# Calculated formation energy and degree of spin polarisation near the Fermi level for crystals that contain iron

The table lists formation energy and degree of spin polarisation near the Fermi level for 16 crystals that contain iron, calculated with r2SCAN in VASP 6.6.1.

| crystal | structure | formation energy (eV/atom) | degree of spin polarisation (%) |
|---|---|---|---|
| Fe9Ni | P-6m2 | 0.14 | 74.9 |
| Fe3Ge | P6_3/mmc | -0.05 | 22.5 |
| FeCo2Pb | Heusler | 0.26 | 83.5 |
| Mg2FeF6 | Fm-3m | -2.47 | 93.8 |
| In2FeF4 | I4/mmm | -1.94 | 93.4 |
| Mg2Fe3Co3C2 | P-4m2 | 0.08 | 50.4 |
| HfFe2 | cubic Laves | -0.26 | 3.8 |
| AlFe3C | Pm-3m | -0.01 | 53.3 |
| MnFe3Co2 | P-3m1 | -0.06 | 58.5 |
| Fe3Co2Ni | P-3m1 | -0.13 | 75.6 |
| LaFe5 | P6/mmm | 0.11 | 66.7 |
| FeW3 | Fm-3m | 0.20 | 22.1 |
| Fe2Ni | cubic Laves | 0.23 | 50.7 |
| FePd | R-3m | -0.03 | 69.0 |
| Fe2PtSn | F-43m | -0.12 | 23.1 |
| FePt | P4/mmm | -0.31 | 54.7 |

Of all entries, Mg2FeF6 reaches the highest degree of spin polarisation near the Fermi level (93.8 %), while HfFe2 has the lowest (3.8 %). In this set, formation energy shows no clear dependence on degree of spin polarisation near the Fermi level.